This table gives calculated values of the density, mean nearest-neighbour distance and band gap for 7 crystals that contain zinc, obtained with rVV10 in Quantum ESPRESSO.

```
crystal               density (g/cm³)  mean nearest-neighbour distance (Å)  band gap (eV)
ZnPb2F6 (I4/mmm)                7.733                               2.2367          3.471
ZnCu (CsCl type)                8.105                               2.5792          0.000
Zn2SeS (P3m1)                   4.600                               2.3913          1.202
ZnAu (CsCl type)               13.173                               2.7798          0.000
LiZnP (half-Heusler)            3.551                               2.5033          1.349
LiZnN (half-Heusler)            4.728                               2.1434          0.424
ZnAg (CsCl type)                8.736                               2.7758          0.000
```

Sorted by band gap, the crystals fall roughly into the reverse order by density. A larger band gap usually comes with a lower density. Compare ZnPb2F6 (band gap 3.471 eV, density 7.733 g/cm³) with Zn2SeS (band gap 1.202 eV, density 4.600 g/cm³). The band gap is larger for ZnPb2F6, but the density is higher, contrary to the tendency.